### Calculated band gap and mean nearest-neighbour distance of crystals of space group Pnma

Listed below are 9 crystals of space group Pnma. For each, the band gap and mean nearest-neighbour distance were calculated with PBEsol, using VASP.

```
crystal	band gap (eV)	mean nearest-neighbour distance (Å)
FeAs	0.000	2.304
Pd3P	0.000	2.316
HfCoP	0.000	2.384
ZnPd2	0.000	2.564
BiSeCl	1.638	2.811
Sr2Ge	0.295	3.177
KNaTe	1.982	3.246
K2Te	1.891	3.455
Rb2Te	1.736	3.596
```

Rb2Te has the largest mean nearest-neighbour distance, with 3.596 Å. FeAs has the smallest, with 2.304 Å. A larger band gap tends to go with a larger mean nearest-neighbour distance. The rule does not hold for every pair. KNaTe and Rb2Te go against this tendency. KNaTe has the larger band gap of the two (1.982 eV against 1.736 eV). Yet its mean nearest-neighbour distance is smaller (3.246 Å against 3.596 Å).